Each of the 13 point defects in crystals that contain antimony in this table comes with its outward shift of the neighbours, defect formation energy and maximum shift of a host atom, as calculated with MACE-MPA-0 in MACE 0.3.16.

```
crystal      crystal structure                                                              defect  mean outward shift of neighbours (Å)  defect formation energy (eV)  max. shift of a host atom (Å)
ThSbSe                  P4/nmm                                        Sb vacancy, cell of 23 atoms                                  −0.1                          0.87                           0.21
Ga2InSb2As                P3m1                                 Sb-on-As antisite, cell of 24 atoms                                   0.1                          0.11                           0.16
Al3In2Sb5                  R3m                   In-on-Al antisite (site 1 of 3), cell of 30 atoms                                   0.1                          0.06                           0.16
GaAlSb2                    R3m                                 Ga-on-Al antisite, cell of 28 atoms                                   0.0                          0.02                           0.01
Li3Sb               Cu3Au type                          Li vacancy (site 2 of 2), cell of 31 atoms                                   0.0                          0.94                           0.14
Cu4SbAs                   P4mm          Cu vacancy (next to 1 As, 4 Cu and 4 Sb), cell of 23 atoms                                   0.0                          0.05                           0.07
BiSbTe3                      –  Bi-on-Te antisite (next to 3 Bi and 3 Sb), sheet, cell of 20 atoms                                   0.0                          1.00                           0.06
Ba2SbI                    P3m1                                  Sb-on-I antisite, cell of 36 atoms                                  −0.2                          2.60                           0.26
In4Sb3P                  P-43m                                        In vacancy, cell of 31 atoms                                  −0.3                          1.44                           0.40
Al2Ga4InSb7                 Cm                          Sb vacancy (site 2 of 7), cell of 27 atoms                                  −0.6                          1.80                           1.24
PbSb2S3O3                   Cm                           O vacancy (site 1 of 2), cell of 26 atoms                                   0.1                          2.43                           0.70
Ga2SbAs                  P-4m2                                        Ga vacancy, cell of 31 atoms                                  −0.3                          1.42                           0.40
Ge2Sb2Te5                   Cm                   Sb-on-Ge antisite (site 1 of 2), cell of 36 atoms                                   0.1                         −0.03                           0.11
```

Look down the table and a trend appears: crystals whose maximum shift of a host atom is larger usually have a defect formation energy that is higher. Compare the In-on-Al antisite in Al3In2Sb5 with the Bi-on-Te antisite in BiSbTe3. The In-on-Al antisite in Al3In2Sb5 has a larger maximum shift of a host atom, 0.16 Å against 0.06 Å, and still its defect formation energy, at 0.06 eV, is lower than that of the Bi-on-Te antisite in BiSbTe3, at 1.00 eV. No crystal in the table exceeds the defect formation energy of the Sb-on-I antisite in Ba2SbI, at 2.60 eV, and none falls below that of the Sb-on-Ge antisite in Ge2Sb2Te5, at −0.03 eV. The defect energies are for neutral defects, with atoms exchanged with the pure elements.